### Overview of the calculated density of states near the Fermi level and work function of films that contain magnesium

For 14 films that contain magnesium, the density of states near the Fermi level and work function were calculated with PBE. The calculations were performed with SIESTA, and the results are collected in the table. Structural relaxation was carried out with PBEsol before the calculations reported here.

```
crystal,crystal structure,film,DOS within 0.2 eV of the Fermi level (states/eV per atom),work function (eV)
MgNi2Ag2(100),–,"8 Å, Mg at the surface",0.69,3.38
MgBeFe2Ni2Si2(110),–,"8 Å, Mg at the surface",0.58,3.30
MgAl(001),P2/m,15.1 Å,0.38,3.42
MgInPd6(100),–,"8 Å, Mg at the surface",0.65,4.28
MgCuO2(100),Pmn2_1,8.3 Å,0.55,5.04
MgMnGe(001),P4/nmm,6.4 Å,0.58,3.05
MgAlSi2Sn(11-20),–,"8 Å, Sn at the surface",0.29,4.13
Mg4GaBi(11-20),R-3m,7.0 Å,0.49,3.49
LiMg2(10-10),P-3m1,8.2 Å,0.41,2.97
MgTi(110),CsCl type,7.1 Å,1.71,3.62
Mg3Ru2(001),P4_132,3.4 Å,1.05,3.35
MgScGe2(010),Amm2,4.0 Å,0.78,3.77
MgSc2Cu3Si3(10-10),–,"11 Å, Mg at the surface",0.45,3.63
MgAlPd2(110),–,"9 Å, Mg at the surface",0.32,3.68
```

The highest density of states near the Fermi level in the table is found for MgTi(110), at 1.71 states/eV per atom, and the lowest for MgAlSi2Sn(11-20), at 0.29 states/eV per atom. When the crystals are compared by density of states near the Fermi level, no consistent trend in the work function is observed.